Calculated maximum zone-centre phonon frequency without LO shift, volume per atom, band gap and density for crystals of space group P-4m2

Calculated maximum zone-centre phonon frequency without LO shift, volume per atom, band gap and density for 14 crystals of space group P-4m2 (PBE, VASP 6.6.1). With PBE, expect slightly oversized volumes and hence slightly low densities.

```
crystal,"max. phonon at Γ, no LO shift (cm⁻¹)",volume per atom (Å³),band gap (eV),density (g/cm³)
LuTaN2F2,596,12.1,2.24,9.6
ZrSnO4,646,11.8,1.75,6.4
MgCdTe2,247,35.3,1.37,4.6
Al3InAs4,365,24.9,1.03,4.1
ZrGeO4,678,11.0,0.95,5.7
Pb2SeS,190,38.8,0.52,5.6
Ga4P3N,455,18.3,0.51,4.4
GaAlSb2,316,30.1,0.35,4.7
Zn2PCl,351,25.8,0.20,3.2
ZnHgTeS,251,28.0,0.00,6.3
SiGe2Pb,337,27.0,0.00,5.8
ZrGe2Sn,224,30.0,0.00,4.9
AgInTe2,163,35.0,0.00,5.7
Si2GeC,609,15.3,0.00,3.8
```

Where the maximum zone-centre phonon frequency without LO shift is higher, the volume per atom tends to be smaller. MgCdTe2 goes against this: its maximum zone-centre phonon frequency without LO shift is higher than that of ZrGe2Sn (247 cm⁻¹ against 224 cm⁻¹), yet its volume per atom of 35.3 Å³ is larger than the 30.0 Å³ of ZrGe2Sn. The 3 crystals that contain tellurium have a mean maximum zone-centre phonon frequency without LO shift of 220 cm⁻¹, the others one of 433 cm⁻¹.